**Band gaps for crystals that contain titanium**

The table lists the band gaps of 7 crystals that contain titanium, calculated with PBEsol+U in Quantum ESPRESSO 7.5. The structures used here were first relaxed with PBEsol. Mean atomic mass is taken from the formula, not from the calculations.

| crystal | structure | band gap (eV) | mean atomic mass (u) |
|---|---|---|---|
| Hf3TiO8 | I-42m | 3.67 | 59.3 |
| BaSrHfTiO6 | I-4 | 2.78 | 54.7 |
| HfTiO4 | P6_3 | 4.40 | 48.4 |
| SrTiO3 | R3m | 2.18 | 36.7 |
| TiO2 | rutile | 2.14 | 26.6 |
| TiSiO4 | Fmmm | 3.63 | 23.3 |
| Mg4TiSiO8 | F-43m | 4.87 | 21.5 |

Mg4TiSiO8 has the largest band gap in the table (4.87 eV), and TiO2 has the smallest band gap (2.14 eV). No clear relation between the mean atomic mass and the band gap is seen in this table.